The table lists density and lattice parameter a for 10 crystals with the rock-salt structure, all calculated with PBEsol+D3(BJ)+ATM in GPAW.

```
crystal,density (g/cm³),a (Å)
KI,3.42,6.8555
KBr,2.98,6.4284
PbTe,8.71,6.3433
KCl,2.15,6.1347
CsH,3.87,6.1236
KF,2.74,5.2006
ZrS,6.13,5.1123
CaO,3.51,4.7355
HfN,14.22,4.4801
LiH,0.89,3.9029
```

The highest density in the table is that of HfN (14.22 g/cm³), the lowest that of LiH (0.89 g/cm³). In this table the density and the lattice parameter a show no clear relation.